**Defect formation energy, outward shift of the neighbours and maximum shift of a host atom calculated for point defects in crystals that contain titanium**

For each of 11 point defects in crystals that contain titanium, the following table gives the defect formation energy, outward shift of the neighbours and maximum shift of a host atom as calculated with PBE in VASP.

```
crystal    crystal structure                                                                                 defect  defect formation energy (eV)  mean outward shift of neighbours (Å)  max. shift of a host atom (Å)
BaTiTe2H2               Pmm2  Te vacancy (10-fold site), +0.75% biaxial strain in the (100) plane, cell of 23 atoms                          1.55                                  -0.1                           0.71
ZrTiH2                  Pmmm                                                           Zr vacancy, cell of 31 atoms                          2.28                                  -0.2                           0.29
ZrTiNbN3                Imm2                                                           Zr vacancy, cell of 29 atoms                          2.34                                   0.0                           0.19
Zr2HfTiN4                R3m                                             Zr vacancy (site 1 of 2), cell of 31 atoms                          2.34                                   0.1                           0.09
Ti3Se4                P6_3/m                                             Se vacancy (6-fold site), cell of 27 atoms                          1.29                                   0.0                           0.08
TiPtSi                 I-4m2           Pt-on-Ti antisite, −0.8% biaxial strain in the (001) plane, cell of 24 atoms                          3.98                                   0.1                           0.07
ZrTiN2                  R-3m                                                    Zr-on-Ti antisite, cell of 32 atoms                          0.01                                   0.1                           0.06
ZrTiCrN3                P3m1                                                    Ti-on-Cr antisite, cell of 24 atoms                         -2.39                                   0.0                           0.05
TiTaSi4                 F222                                                    Ti-on-Ta antisite, cell of 36 atoms                         -0.35                                   0.0                           0.05
TiAl6W                P4/mmm                                                     W-on-Ti antisite, cell of 32 atoms                          1.08                                   0.0                           0.04
TiMoC2                  R-3m                                                    Ti-on-Mo antisite, cell of 28 atoms                         -1.82                                   0.0                           0.02
```

Crystals with a higher defect formation energy tend to have a larger maximum shift of a host atom as well. An exception is the Pt-on-Ti antisite in TiPtSi: its defect formation energy (3.98 eV) is higher than that of the Te vacancy in BaTiTe2H2 (1.55 eV), yet its maximum shift of a host atom, 0.07 Å, is smaller than that of the Te vacancy in BaTiTe2H2 (0.71 Å). Among these crystals, the Te vacancy in BaTiTe2H2 has the largest maximum shift of a host atom, 0.71 Å, and the Ti-on-Mo antisite in TiMoC2 the smallest maximum shift of a host atom, 0.02 Å.

In these calculations the defects carry no charge, and the energies are referenced to the pure elements, with which atoms are exchanged.